For 9 crystals of two elements, the formation energy and volume per atom given here were obtained from calculations with PBEsol, performed in Quantum ESPRESSO 7.5.

```
crystal             formation energy (eV/atom)  volume per atom (Å³)
FeSi2 (P4/mmm)                         -0.4853                 12.19
Sc2In (P6_3/mmc)                       -0.4258                 22.25
MgAg3 (Cu3Au type)                     -0.1745                 16.98
Si3P4 (P-43m)                          -0.1333                 18.16
WB2 (P6/mmm)                           -0.1262                  8.68
V3Sn (P6_3/mmc)                        -0.0505                 15.05
TiW7 (Pm-3)                             0.0869                 15.88
AgPb3 (Cu3Au type)                      0.0899                 26.45
Si7C (P3m1)                             0.2331                 17.43
```

The values of the formation energy span the interval between -0.4853 eV/atom, found for FeSi2, and 0.2331 eV/atom, found for Si7C. No evident connection between the formation energy and the volume per atom can be discerned in these data.